This page collects calculated maximum atomic spin moment and gap between filled and empty levels for 17 point defects in crystals that contain oxygen. The calculations were carried out in CP2K 2026.2 at the PBE level. The crystal structures had been relaxed with r2SCAN before these calculations.

| crystal | crystal structure | defect | max. spin moment of an atom (μB) | gap between filled and empty levels (eV) |
|---|---|---|---|---|
| SrHfFe2O6 | R3 | Sr vacancy, cell of 39 atoms | 4.33 | 0.53 |
| Na2MoO4 | spinel | F-doped, cell of 28 atoms | 0.83 | 0.51 |
| ZrTiPb2O6 | P4mm | In-doped, cell of 30 atoms | 0.73 | 0.38 |
| LaFe2BiO6 | R3 | Pb-doped, cell of 30 atoms | 3.94 | 0.35 |
| TiO2 | rutile | Ti vacancy, cell of 23 atoms | 1.05 | 0.29 |
| CsAuO | I4/mmm | 25% F | 0.28 | 0.28 |
| ScGaO3 | Cm | Hg-doped, cell of 30 atoms | 0.21 | 0.17 |
| BaSnP2O8 | C2/m | 12.5% Si | 0.63 | 0.14 |
| Mg2ZnO3 | P-3m1 | 4.17% N | 0.69 | 0.12 |
| Sc2AlGaO6 | Cm | Cl-doped, cell of 40 atoms | 0.47 | 0.08 |
| MgZn3O4 | P3m1 | Mn-doped, cell of 32 atoms | 4.82 | 0.00 |
| TiSiO4 | C2/m | Ti vacancy, cell of 35 atoms | 0.00 | 0.00 |
| MnCO3 | R-3c | Mn vacancy, cell of 39 atoms | 4.83 | 0.00 |
| BaSrHf2O6 | Cmmm | 25% Fe | 3.87 | 0.00 |
| Li2TaNbO6 | R3 | Li-on-Ta antisite, cell of 40 atoms | 1.05 | 0.00 |
| Na3ClO | Pm-3m | S-doped, cell of 40 atoms | 0.24 | 0.00 |
| KNbO3 | R3m | Zr-doped, cell of 35 atoms | 0.09 | 0.00 |

No clear relation between gap between filled and empty levels and maximum atomic spin moment is seen in this table.